Surface energy and minimum direct gap of films with (11-20) faces that contain oxygen

The table lists the surface energy and minimum direct gap of 8 films with (11-20) faces that contain oxygen. We calculate all values with PBE in VASP.

| crystal | crystal structure | film | surface energy (J/m²) | minimum direct gap (eV) |
|---|---|---|---|---|
| LuYO3(11-20) | P-3m1 | 5.4 Å | 1.543 | 2.15 |
| Mg3ZnO4(11-20) | P3m1 | 4.9 Å | 1.223 | 2.26 |
| MgScGaO4(11-20) | R3m | 5.0 Å | 1.208 | 2.99 |
| LaYO3(11-20) | P3m1 | 5.7 Å | 1.132 | 2.58 |
| ZnAlInO4(11-20) | R3m | 8.2 Å | 1.019 | 1.66 |
| ZnGeO3(11-20) | R-3 | 7.6 Å | 0.984 | 1.73 |
| Sr2SO(11-20) | R-3m | 5.9 Å | 0.804 | 1.47 |
| Zn3GeO4(11-20) | R3m | 8.5 Å | 0.336 | 1.14 |

As a rule, the table shows a higher surface energy for crystals whose minimum direct gap is larger. MgScGaO4(11-20) does not follow this trend. Its minimum direct gap is larger than that of LuYO3(11-20) (2.99 eV against 2.15 eV), but its surface energy is lower (1.208 J/m² against 1.543 J/m²). MgScGaO4(11-20) has the largest minimum direct gap in the table (2.99 eV), and Zn3GeO4(11-20) has the smallest minimum direct gap (1.14 eV).